Listed below are the density and formation energy of 11 crystals of three elements, as calculated in UPET with PET-MAD-S 1.6.

| crystal | structure | density (g/cm³) | formation energy (eV/atom) |
|---|---|---|---|
| CsAlH4 | Cmc2_1 | 2.8 | -0.21 |
| K5Ba2Sb3 | I4/mmm | 3.1 | -0.81 |
| Si12Ge3C | R3 | 3.4 | 0.30 |
| Cs2SiF6 | Fm-3m | 3.9 | -3.45 |
| Al2Ga3Sb5 | Imm2 | 5.0 | -0.24 |
| HfSi4C5 | R3m | 5.1 | -0.22 |
| GaIn3Te4 | I422 | 6.0 | -0.33 |
| SrCd2Sb2 | P-3m1 | 6.0 | -0.65 |
| InTlSe2 | I4/mcm | 6.9 | -0.68 |
| TaNbSe3 | P2_1/m | 8.2 | -0.94 |
| TiCuRu2 | P4/mmm | 9.5 | -0.18 |

The highest density in the table belongs to TiCuRu2, at 9.5 g/cm³, while the lowest is that of CsAlH4, at 2.8 g/cm³. No clear connection between the formation energy and the density can be discerned in these data.